We calculated the density and mean nearest-neighbour distance of 9 crystals of three elements. The method was r2SCAN+D3(BJ), and the program was GPAW. The mean atomic mass is not a calculated result. It follows from the formula.

```
crystal          density (g/cm³)  mean nearest-neighbour distance (Å)  mean atomic mass (u)
CsAgF2 (P4/mmm)              5.5                               2.7301                    70
LiAuI4 (P2_1/c)              5.9                               2.7251                   119
TaSn3Se8 (P2/m)              6.3                               2.6476                    97
ZrSeS (P3m1)                 4.6                               2.6021                    67
PtSnSe4 (P2/m)               7.4                               2.5505                   105
GaIn3P4 (Amm2)               4.7                               2.4541                    67
Ga4SeS3 (Cm)                 4.2                               2.3554                    57
TaSbC2 (P6_3mc)              7.4                               2.0913                    82
SiCN2 (Pmn2_1)               3.2                               1.5347                    17
```

In most cases, a crystal with a higher mean atomic mass also has a higher density. This is a tendency, not a law. Among the departures from this tendency is LiAuI4. Its mean atomic mass of 119 u exceeds the 82 u of TaSbC2, whereas its density (5.9 g/cm³) is lower than the 7.4 g/cm³ found for TaSbC2. Compared with TaSbC2, the crystal LiAuI4 has heavier atoms. It is still less dense. The whole reason lies in the volume per atom, which is 33.58 Å³ for LiAuI4 and only 18.30 Å³ for TaSbC2. Density is the mean atomic mass divided by that volume.